**Table of electron affinity, ionisation energy and band gap for films with (10-10) faces**

Below are 9 films with (10-10) faces with their electron affinity, ionisation energy and band gap, all computed with PBE+D3 using SIESTA 5.4.2. Before the property calculations, each structure was relaxed with PBEsol.

| crystal | crystal structure | film | electron affinity (eV) | ionisation energy (eV) | band gap (eV) |
|---|---|---|---|---|---|
| Ga4InN5(10-10) | – | 14 Å, In at the surface | 3.94 | 4.6 | 0.63 |
| CdTe(10-10) | P3_121 | 17.0 Å | 3.86 | 4.7 | 0.80 |
| GaP(10-10) | wurtzite | 13.3 Å | 3.70 | 5.0 | 1.34 |
| AlInO3(10-10) | P6_3/mmc | 8.5 Å | 4.29 | 5.7 | 1.41 |
| GaN(10-10) | – | 14 Å, Ga at the surface | 3.85 | 5.6 | 1.76 |
| AlGa4N5(10-10) | – | 14 Å, Al at the surface | 3.55 | 5.4 | 1.81 |
| Ga4BN5(10-10) | – | 14 Å, B at the surface | 3.92 | 5.9 | 1.97 |
| AlN(10-10) | wurtzite | 8.1 Å | 2.95 | 5.6 | 2.66 |
| SiC(10-10) | P6_3mc | 8.0 Å, H-capped | 2.29 | 5.1 | 2.78 |

SiC(10-10) has the largest band gap in the table (2.78 eV), and Ga4InN5(10-10) has the smallest band gap (0.63 eV). In this table, a larger band gap usually comes with a smaller electron affinity. An exception: Ga4BN5(10-10) has a larger band gap than GaP(10-10) (1.97 eV against 1.34 eV), yet its electron affinity is larger (3.92 eV against 3.70 eV).